## Elastic constant C11 and maximum zone-centre phonon frequency without LO shift across crystals of space group P-43m

Table of elastic constant C11 and maximum zone-centre phonon frequency without LO shift for 16 crystals of space group P-43m. The calculations were done in UPET 0.3.1 with PET-OMat-S.

| crystal | C11 (GPa) | max. phonon at Γ, no LO shift (cm⁻¹) |
|---|---|---|
| Mg3Cu3Bi4 | 45.53 | 183.24 |
| In4Sb3As | 52.97 | 179.58 |
| Mg3Ag2Se4 | 58.68 | 268.44 |
| In4Sb3P | 59.49 | 258.28 |
| Mg3Cu3Sb4 | 62.40 | 229.29 |
| Mg3Cu3As4 | 86.48 | 270.02 |
| GaIn3P4 | 92.25 | 316.19 |
| Mg3Cu3P4 | 107.35 | 351.47 |
| Sn5C3 | 116.18 | 458.82 |
| Si7Ge | 143.14 | 493.88 |
| Mn4SnN4 | 183.71 | 610.40 |
| Nb4GeC3 | 185.18 | 600.93 |
| Mg4MnN4 | 204.24 | 591.81 |
| Ti3TaC4 | 217.94 | 746.46 |
| Mo3SiC4 | 262.99 | 689.63 |
| Co4OsN4 | 421.65 | 688.22 |

Co4OsN4 comes out with the highest elastic constant C11, 421.65 GPa. The lowest elastic constant C11 belongs to Mg3Cu3Bi4, at 45.53 GPa. Roughly speaking, maximum zone-centre phonon frequency without LO shift follows elastic constant C11: a higher elastic constant C11 mostly goes with a higher maximum zone-centre phonon frequency without LO shift. Compare Mg3Cu3Sb4 with Mg3Ag2Se4: elastic constant C11 is 62.40 GPa and 58.68 GPa, maximum zone-centre phonon frequency without LO shift is 229.29 cm⁻¹ and 268.44 cm⁻¹. So Mg3Cu3Sb4 has the higher elastic constant C11 but the lower maximum zone-centre phonon frequency without LO shift. On average, the elastic constant C11 is 269.87 GPa for the 3 crystals that contain nitrogen and 114.66 GPa for the others. Swapping one element for the next one down its group lowers the elastic constant C11 each time: Mg3Cu3P4 107.35 GPa, Mg3Cu3As4 86.48 GPa, Mg3Cu3Sb4 62.40 GPa, Mg3Cu3Bi4 45.53 GPa.